### A comparison of band gaps across crystals of space group R-3m that contain nitrogen

Here we consider 9 crystals of space group R-3m that contain nitrogen and report their band gaps, which were calculated at the optB86b-vdW level with VASP 6.6.1. All calculations start from crystal structures that were first relaxed with PBEsol. The mean atomic mass listed in the table follows from the formula alone and was not computed.

```
crystal  band gap (eV)  mean atomic mass (u)
GaAlN2            2.37                    31
ScInN2            1.88                    47
ScGaN2            1.45                    36
Sc3AlN4           0.21                    27
GaBiN2            0.00                    77
Ti2CN             0.00                    30
YGaN2             1.55                    47
Li9P2N            1.01                    12
Ba2N              0.00                    96
```

For these crystals, the band gap and the mean atomic mass appear to vary independently of one another.